## Calculated distance to the site's neighbours and change in volume per atom for point defects in crystals that contain tin

The distance to the site's neighbours and change in volume per atom of 17 point defects in crystals that contain tin are given in the table. All of them were obtained from calculations with MACE-MPA-0 in MACE.

| crystal | crystal structure | defect | mean distance to neighbours (Å) | change in volume (%) |
|---|---|---|---|---|
| Cu4SnP10 | R3m | O-doped, cell of 30 atoms | 2.3424 | -1.25 |
| ZrTiSn2 | Pmn2_1 | As-doped, cell of 32 atoms | 2.9463 | -1.12 |
| RuSn2 | I4/mcm | 25% As | 3.1890 | -4.67 |
| GeSnO4 | P2_1/c | 25% In | 2.1387 | 0.30 |
| Si5Ge3SnC3 | P3m1 | Bi-doped, cell of 36 atoms | 2.6727 | 1.93 |
| HfGe2SnO8 | I-4 | Ga-doped, cell of 48 atoms | 1.8863 | 0.25 |
| Si5SnC6 | Cm | B-doped, cell of 36 atoms | 1.8124 | -1.57 |
| Si4GeSn3 | R3m | 25% Al | 2.6999 | 2.85 |
| ZrSn3S8 | R-3m | P-doped, cell of 24 atoms | 2.5595 | 1.08 |
| Si3Ge4Sn | Pmm2 | C-doped, cell of 32 atoms | 2.1272 | -3.02 |
| NiCuPd4Sn2 | Pmmm | Ag-doped, cell of 32 atoms | 2.8462 | 1.81 |
| Zr3Sn | Pm-3n | Sb-doped, cell of 32 atoms | 3.1203 | -0.19 |
| Cu2ZnSnS4 | I-42m | Si-doped, cell of 32 atoms | 2.1921 | -2.41 |
| Ti2SnC | P6_3/mmc | Pb-doped, cell of 32 atoms | 3.0872 | 0.52 |
| HfCo2Sn | Heusler | Pd-doped, cell of 32 atoms | 2.7518 | 1.38 |
| Ca2Ge2Sn | P4/mbm | 25% Sb | 2.7163 | 4.98 |
| Co3Sn2S2 | R-3m | Al-doped, cell of 28 atoms | 2.6359 | -1.02 |

There is no clear pattern linking the change in volume per atom to the distance to the site's neighbours in these data. The change in volume per atom ranges from -4.67 % for RuSn2 with 25% As up to 4.98 % for Ca2Ge2Sn with 25% Sb.